**Table of elastic constant C33, longitudinal speed of sound, elastic constant C13 and minimum optical phonon frequency for crystals of space group P4mm**

The elastic constant C33, longitudinal speed of sound, elastic constant C13 and minimum optical phonon frequency shown here were obtained from PBEsol calculations in GPAW 26.7.0 for 12 crystals of space group P4mm.

| crystal | C33 (GPa) | longitudinal speed of sound (km/s) | C13 (GPa) | min. optical phonon at Γ (cm⁻¹) |
|---|---|---|---|---|
| K2Ca2BiAs | 33.39 | 3.158 | 14.60 | 43.80 |
| NaLiAg2Se2 | 63.87 | 3.364 | 33.10 | 38.68 |
| Rb2Mg2SbP | 33.95 | 3.656 | 13.81 | 63.70 |
| AlGaAu | 203.42 | 3.915 | 84.56 | 61.71 |
| PbTiO3 | 51.28 | 4.213 | 75.70 | 87.42 |
| Na2Mg2SbP | 62.44 | 4.567 | 18.82 | 70.93 |
| TiSnO3 | 56.62 | 4.805 | 61.03 | 68.80 |
| TiTaAlW | 247.25 | 5.027 | 126.75 | 131.93 |
| TiTaGe2 | 362.46 | 5.236 | 98.47 | 125.67 |
| MnAl2Mo3 | 278.84 | 6.604 | 154.61 | 114.04 |
| Al4CoRh2Ru | 364.58 | 6.966 | 141.42 | 101.47 |
| MnCr3AlGa | 305.62 | 7.239 | 148.24 | 150.63 |

- Crystals with a higher longitudinal speed of sound tended to have a higher minimum optical phonon frequency as well.
- Al4CoRh2Ru and TiTaAlW went against this. With 6.966 km/s, Al4CoRh2Ru had a higher longitudinal speed of sound than TiTaAlW, which had 5.027 km/s. Even so, the minimum optical phonon frequency of Al4CoRh2Ru, 101.47 cm⁻¹, was lower than that of TiTaAlW, 131.93 cm⁻¹.
- Averaged over the 5 crystals that contain aluminium, the minimum optical phonon frequency was 111.96 cm⁻¹. For the other crystals it was 71.29 cm⁻¹.